Calculated distance to the site's neighbours and change in volume per atom of copper-doped crystals

Here we list 19 copper-doped crystals together with their distance to the site's neighbours and change in volume per atom. The values are results of EAM calculations that we run in LAMMPS 22 Jul 2025.

| crystal | crystal structure | defect | mean distance to neighbours (Å) | change in volume (%) |
|---|---|---|---|---|
| TaCo2 | cubic Laves | Cu-doped, cell of 24 atoms | 2.402 | 0.1 |
| ZrFe2 | cubic Laves | Cu-doped, cell of 24 atoms | 2.450 | 0.2 |
| FeCo | CsCl type | Cu-doped, cell of 32 atoms | 2.470 | 0.4 |
| Fe7Ni | Im-3m | Cu-doped, cell of 32 atoms | 2.495 | 0.4 |
| Al2Pt | I4/mmm | Cu-doped, +1% biaxial strain in the (001) plane, cell of 24 atoms | 2.506 | -0.3 |
| Fe3Co4Ni5 | Amm2 | Cu-doped, cell of 24 atoms | 2.523 | 0.3 |
| Fe2Co3Ni3 | Pmmm | Cu-doped, cell of 32 atoms | 2.524 | 0.3 |
| Fe3Pt | Cu3Au type | Cu-doped, cell of 32 atoms | 2.551 | -0.3 |
| AlPt | P2_13 | Cu-doped, cell of 32 atoms | 2.594 | -0.7 |
| FeCoPt2 | P4/mmm | Cu-doped, cell of 32 atoms | 2.639 | 0.0 |
| Au | bcc | Cu-doped, cell of 32 atoms | 2.694 | -1.5 |
| AuPt3 | Cu3Au type | Cu-doped, cell of 32 atoms | 2.741 | -1.2 |
| Ti2PdPt9 | P4/mmm | Cu-doped, cell of 24 atoms | 2.756 | -1.2 |
| AuPd | R-3m | Cu-doped, cell of 32 atoms | 2.796 | -0.5 |
| PtMo3 | Pm-3n | Cu-doped, cell of 32 atoms | 2.799 | -0.5 |
| Ag3Pt | Cu3Au type | Cu-doped, cell of 32 atoms | 2.815 | 0.0 |
| AgAu | R-3m | Cu-doped, cell of 32 atoms | 2.831 | -0.7 |
| Ti | hcp | Cu-doped, cell of 36 atoms | 2.894 | -1.0 |
| Mg | fcc | Cu-doped, cell of 27 atoms | 3.120 | -2.2 |

For the 7 crystals that contain iron, the mean change in volume per atom is 0.2 %. For all others it is -0.8 %. As a rule, where the distance to the site's neighbours is larger, the change in volume per atom is smaller. Compare Cu-doped Ag3Pt with Cu-doped AlPt: Cu-doped Ag3Pt has the larger distance to the site's neighbours, 2.815 Å against 2.594 Å, while its change in volume per atom of 0.0 % is larger than the -0.7 % of Cu-doped AlPt.